Computed maximum zone-centre phonon frequency without LO shift and effective electron mass of crystals that contain chlorine

I calculated the maximum zone-centre phonon frequency without LO shift and effective electron mass of 20 crystals that contain chlorine with PBEsol, using VASP 6.6.1, and collected the results in the following table.

| crystal | max. phonon at Γ, no LO shift (cm⁻¹) | electron mass (mₑ) |
|---|---|---|
| NaMgHCl2 (P2/m) | 1662.09 | 0.442 |
| RbClO4 (P4_2/nmc) | 1088.40 | 0.595 |
| Na6Te2ClO8F (Fm-3m) | 801.97 | 0.569 |
| NaBCl4 (Cmcm) | 685.34 | 0.454 |
| Ba2AuClO2 (R-3m) | 590.97 | 0.662 |
| CsKHCl (P4mm) | 534.53 | 0.842 |
| Ca2BrCl3 (P-6m2) | 294.13 | 0.492 |
| Rb2AgBiCl6 (Fm-3m) | 281.92 | 0.366 |
| Li2AgCl3 (Immm) | 280.30 | 0.421 |
| CuCl (wurtzite) | 274.39 | 0.210 |
| BaCl2 (Pnma) | 204.52 | 0.697 |
| K3Na2Cl5 (Immm) | 203.07 | 0.422 |
| SrCl2 (fluorite) | 180.30 | 0.376 |
| KCl (rock salt) | 139.15 | 0.437 |
| CsPbCl3 (cubic perovskite) | 138.72 | 0.251 |
| Cs5Br2Cl3 (Cmmm) | 135.19 | 0.319 |
| CsTlICl (P4mm) | 124.97 | 0.351 |
| Cs3BrCl2 (Immm) | 114.32 | 0.388 |
| CsCl (rock salt) | 98.35 | 0.403 |
| TlCl (CsCl type) | 52.54 | 0.208 |

- Crystals with a larger effective electron mass tended to have a higher maximum zone-centre phonon frequency without LO shift as well.
- An exception to this was CsCl: its effective electron mass (0.403 mₑ) was larger than that of CuCl (0.210 mₑ), but its maximum zone-centre phonon frequency without LO shift (98.35 cm⁻¹) was lower than that of CuCl (274.39 cm⁻¹).
- A second departure from the tendency appeared for BaCl2 against NaMgHCl2. The larger effective electron mass belonged to BaCl2 (0.697 mₑ, compared with 0.442 mₑ for NaMgHCl2), but the maximum zone-centre phonon frequency without LO shift we calculated for BaCl2 (204.52 cm⁻¹) is lower than that for NaMgHCl2 (1662.09 cm⁻¹).
- Splitting the table into the 3 crystals that contain oxygen and the rest gave a mean effective electron mass of 0.609 mₑ for the first group and 0.416 mₑ for the second.

These calculations did not show whether all of these crystals can actually be made, and some of them exist only on paper.